I ran PET-OMAD-S calculations in UPET for 20 crystals of space group I-4m2. The table gives the resulting volume per atom, shear modulus, elastic constant C44 and elastic constant C33 for each of them.

```
crystal,volume per atom (Å³),shear modulus (GPa),C44 (GPa),C33 (GPa)
In5AsP2N2,21.5,33,38.98,106.6
GaIn2N3,14.0,62,85.18,193.9
Si3GeC2,13.2,77,104.46,248.1
Al2GaAs3,22.9,37,48.16,98.2
MgZn2Te3,29.7,18,23.25,60.5
Al5SbAs2P2,23.0,35,46.02,101.9
Al2In3P5,23.3,34,45.13,101.2
Cd2HgSe3,28.4,14,21.70,60.8
KNaPdH4,15.7,9,5.95,41.7
Ga5BiSb4,29.1,24,32.05,67.5
W2Si3C5,11.3,52,23.43,371.1
Sc2AlGa2N5,12.3,66,73.28,231.5
MoGeO4,11.8,44,34.58,233.0
Al2InAsN2,15.6,45,69.90,162.7
Mg5Se2S3,23.9,15,21.38,62.0
Si4Ge5Pb,23.0,24,18.21,97.6
AlIn2Bi2P,31.3,20,26.24,61.6
AlCu2IN2,13.0,42,27.98,145.8
Al2InAs3,24.5,30,39.86,88.1
Hf4CN2,13.3,126,113.84,403.2
```

No crystal in the table has a shear modulus above that of Hf4CN2 (126 GPa) or below that of KNaPdH4 (9 GPa). As a rule, where the elastic constant C33 is higher, the shear modulus is higher too. There are exceptions, such as In5AsP2N2 and Al2GaAs3: In5AsP2N2 has the higher elastic constant C33 (106.6 GPa against 98.2 GPa), yet its shear modulus is lower (33 GPa against 37 GPa).